Calculated surface energy and mean nearest-neighbour distance of films that contain carbon

The table collects the calculated surface energy and mean nearest-neighbour distance of 15 films that contain carbon, obtained with PET-OMat-S as implemented in UPET 0.3.1.

| crystal | crystal structure | film | surface energy (J/m²) | mean nearest-neighbour distance (Å) |
|---|---|---|---|---|
| In2TeC(11-20) | R3m | 8.0 Å | 0.4 | 2.346 |
| TiTaAlC(10-10) | P-3m1 | 5.3 Å | 2.5 | 2.258 |
| Ta2NbC3(001) | Immm | 18.9 Å | 2.9 | 2.207 |
| Hf3NbC4(11-20) | R-3m | 8.1 Å | 3.2 | 2.197 |
| Ta2NbSiC2(110) | I4mm | 4.4 Å | 1.7 | 2.164 |
| Nb2C(10-10) | CdI2 type | 8.1 Å | 2.7 | 2.159 |
| Hf2Mo2CN(100) | Cmmm | 13.9 Å | 1.7 | 2.131 |
| Nb3MoCN2(100) | I4mm | 10.9 Å | 1.3 | 2.122 |
| TiTaAl2C4(010) | C2/m | 7.7 Å | 2.5 | 2.101 |
| TaMoCN(11-20) | P3m1 | 8.7 Å | 2.1 | 2.101 |
| TaW2C3(11-20) | P-6m2 | 4.4 Å | 3.3 | 2.089 |
| TaC(10-10) | P6_3mc | 11.8 Å | 1.8 | 2.057 |
| VC(001) | rock salt | 18.5 Å | 1.0 | 2.039 |
| VInC2(11-20) | R3m | 6.8 Å | 1.4 | 1.922 |
| Si3C(100) | Pmn2_1 | 5.0 Å | 1.4 | 1.823 |

For the crystals considered here, surface energy and mean nearest-neighbour distance vary largely independently of each other. Values of the surface energy range from 0.4 J/m² for In2TeC(11-20) to 3.3 J/m² for TaW2C3(11-20).